A table of minimum direct gaps for crystals of four elements

Unnamed-code calculations at the PBEsol level supplied the minimum direct gaps of the 8 crystals of four elements collected here. These calculations start from structures that had already been relaxed with PBE. Mean atomic masses are fixed by the formula alone and are not outputs of the calculations.

```
crystal             mean atomic mass (u)  minimum direct gap (eV)
Ba3Nb2ZnO9 (P-3m1)                 53.81                    3.067
Ba3MgNb2O9 (P-3m1)                 51.07                    2.979
Ba3CaNb2O9 (P-3m1)                 52.12                    2.910
YAl2GaN4 (I4/mmm)                  33.58                    1.502
Ba2ScTaO6 (P4/mmm)                 59.66                    1.253
Li4CuAgP2 (R3m)                    32.64                    0.582
YSc2GaN4 (I4/mmm)                  38.07                    0.481
GeSnTeSe (R3m)                     99.48                    0.396
```

GeSnTeSe has the smallest minimum direct gap in the set, 0.396 eV, while that of Ba3Nb2ZnO9 is the largest, at 3.067 eV. In this table, minimum direct gap and mean atomic mass show no clear relation. A mean minimum direct gap of 2.985 eV for the 3 crystals that contain niobium stands against 0.843 eV for all the others.